## Computed formation energy, density of states near the Fermi level and volume per atom for crystals of space group Cmcm

Using GPAW 26.7.0 at the PBE level, I obtained the formation energy, density of states near the Fermi level and volume per atom of 12 crystals of space group Cmcm, as listed below. I did not calculate the mean atomic mass. It is fixed by the chemical formula alone.

```
crystal  formation energy (eV/atom)  DOS within 0.2 eV of the Fermi level (states/eV per atom)  mean atomic mass (u)  volume per atom (Å³)
CoRuH3                       0.2318                                                        0.7                    33                   7.0
NiCu2Sn                     -0.0596                                                        0.4                    76                  14.0
MgAl2Cu                     -0.1880                                                        0.3                    35                  16.7
NiB                         -0.2391                                                        0.3                    35                   8.1
ZrVH3                       -0.2511                                                        0.5                    29                   8.8
Ti3Sn                       -0.3029                                                        1.0                    66                  18.0
CaAg                        -0.3412                                                        0.6                    74                  27.3
CaGa                        -0.4575                                                        0.5                    55                  26.4
YGeSn                       -0.5357                                                        0.5                    93                  23.9
CaSi                        -0.5367                                                        0.5                    34                  23.9
ZrSi2                       -0.6710                                                        0.2                    49                  16.8
YSi                         -0.8703                                                        0.5                    58                  21.7
```

Among these crystals, the formation energy of CoRuH3 is highest, at 0.2318 eV/atom, while that of YSi is lowest, at -0.8703 eV/atom. Crystals with a larger volume per atom mostly have a lower formation energy. The tendency does not hold for CaAg and ZrSi2: although the volume per atom of CaAg (27.3 Å³) is larger than that of ZrSi2 (16.8 Å³), the formation energy of CaAg (-0.3412 eV/atom) is higher than that of ZrSi2 (-0.6710 eV/atom). The volume per atom is nearly the same for MgAl2Cu and ZrSi2 (16.7 Å³ and 16.8 Å³), yet their formation energies differ clearly: -0.1880 eV/atom and -0.6710 eV/atom.